Crystals of four elements: maximum atomic spin moments

We calculated the maximum atomic spin moments of 6 crystals of four elements. The method was LDA+U, and the program was GPAW 26.7.0. Before these calculations, all structures had been relaxed with r2SCAN+rVV10. The mean atomic mass in the table comes from the formula alone. No calculation was needed for it.

```
crystal,structure,max. spin moment of an atom (μB),mean atomic mass (u)
VMoP2F2,P-6m2,0.11,41.1
CoMoTeO6,P2_12_12,2.63,42.1
Cr2SBr2O,Pmm2,3.03,52.0
Cr2SI2O,Pmm2,3.08,67.6
VMoP2I2,P-6m2,1.34,77.1
Cr2TeI2O,Pmm2,3.54,83.6
```

Crystals with a higher mean atomic mass tend to have a larger maximum atomic spin moment. The trend is not strict. Compare VMoP2I2 with Cr2SBr2O. The mean atomic mass is 77.1 u for VMoP2I2 and 52.0 u for Cr2SBr2O. The maximum atomic spin moment, however, is 1.34 μB for VMoP2I2 and 3.03 μB for Cr2SBr2O, so that of VMoP2I2 is smaller.